For 9 point defects in crystals that contain molybdenum, we calculated distance to the site's neighbours and change in volume per atom with SevenNet-l3i5+D3(BJ), using SevenNet. The results are given in the following table.

| crystal | crystal structure | defect | mean distance to neighbours (Å) | change in volume (%) |
|---|---|---|---|---|
| MoSe2 | P6_3/mmc | P-doped, cell of 24 atoms | 2.424 | −0.69 |
| W2Mo2Se7S | Pm | P-doped, cell of 24 atoms | 2.419 | −0.59 |
| W2Mo2Se3S5 | P3m1 | Cl-doped, cell of 36 atoms | 2.492 | 0.17 |
| MoSnS4 | P-6m2 | 25% In | 2.573 | 0.30 |
| WMoTeS3 | P3m1 | Sb-doped, cell of 24 atoms | 2.821 | 0.36 |
| Mo2Te3Se | P3m1 | Br-doped, cell of 24 atoms | 2.631 | 0.96 |
| WMo3Se4S4 | R3m | Br-doped, cell of 24 atoms | 2.563 | 1.17 |
| MoS2 | R3m | In-doped, cell of 36 atoms | 2.570 | 1.61 |
| WMoSe4 | P-3m1 | In-doped, cell of 36 atoms | 2.705 | 2.38 |

There is a general tendency for the distance to the site's neighbours to be larger in crystals whose change in volume per atom is larger. Against this trend, In-doped MoS2 has a larger change in volume per atom than Sb-doped WMoTeS3 (1.61 % versus 0.36 %), and still the distance to the site's neighbours of In-doped MoS2 is smaller: 2.570 Å against 2.821 Å.